## Worked example: mean nearest-neighbour distance and formation energy of crystals that contain niobium

The following table contains calculated values of mean nearest-neighbour distance and formation energy for 8 crystals that contain niobium. The calculations were carried out in VASP 6.6.1 with PBEsol. The mean atomic mass is not calculated in the same way as the other columns. It is obtained from the formula alone.

| crystal | structure | mean atomic mass (u) | mean nearest-neighbour distance (Å) | formation energy (eV/atom) |
|---|---|---|---|---|
| Nb2AsPO8 | Pc | 34.98 | 1.788 | -2.1716 |
| NbVSn2O8 | Immm | 42.44 | 1.991 | -2.1594 |
| Hf2NbN3 | Cmmm | 81.98 | 2.203 | -1.7318 |
| Nb5P6 | P6_3/mcm | 59.12 | 2.485 | -0.7409 |
| Nb3VFe4Sb4 | P-43m | 86.67 | 2.525 | -0.3712 |
| SrLi2TaNbSe7 | Cmmm | 77.35 | 2.596 | -0.8845 |
| NbCuPtRu | P4mm | 113.15 | 2.637 | -0.2952 |
| NbGe3 | I4/mmm | 77.70 | 2.724 | 0.0622 |

As a rule, crystals with a higher formation energy are seen to have a larger mean nearest-neighbour distance as well, although there are exceptions. Not all crystals follow the trend, as Nb5P6 and SrLi2TaNbSe7 show. The formation energy is higher for Nb5P6 (-0.7409 eV/atom versus -0.8845 eV/atom), but the mean nearest-neighbour distance of Nb5P6, 2.485 Å, is smaller than that of SrLi2TaNbSe7, 2.596 Å. Of all crystals in the table, NbGe3 has the highest formation energy, 0.0622 eV/atom, while Nb2AsPO8 has the lowest formation energy, -2.1716 eV/atom.